A table of shear modulus, Poisson's ratio, longitudinal speed of sound and bulk modulus for crystals of space group R3m

We look at 13 crystals of space group R3m in this table. The columns hold the shear modulus, Poisson's ratio, longitudinal speed of sound and bulk modulus. Every value was calculated with UPET 0.3.1 using PET-OMat-S.

```
crystal	shear modulus (GPa)	Poisson's ratio	longitudinal speed of sound (km/s)	bulk modulus (GPa)
Zr3HfCN3	142	0.25	7.0	232
Al5As2P3	43	0.26	6.8	75
TiVWC2	131	0.27	6.7	239
Si3Sn	41	0.25	5.9	67
Al2Co2Cu	56	0.31	5.8	128
Al3GaSb3P	31	0.26	4.8	54
CdZnS2	24	0.32	4.6	59
AlCdAsSe	26	0.29	4.4	54
Y2Pd2SiTe	35	0.31	4.4	79
ZnAlSbSe	26	0.27	4.3	49
LaCe2Ir9	59	0.36	4.1	193
GaCdAsSe	25	0.29	4.0	49
Ge3Sn2Pb2C	21	0.30	3.4	45
```

Now compare bulk modulus and shear modulus. Crystals with a higher bulk modulus mostly have a higher shear modulus as well. This is a tendency, not a strict rule. Not every pair follows the trend. For CdZnS2 the bulk modulus is 59 GPa and the shear modulus is 24 GPa. For ZnAlSbSe they are 49 GPa and 26 GPa. So CdZnS2 has the higher bulk modulus, but its shear modulus is lower. Look at the 3 crystals that contain carbon. On average their bulk modulus is 172 GPa. For all the others it is 81 GPa.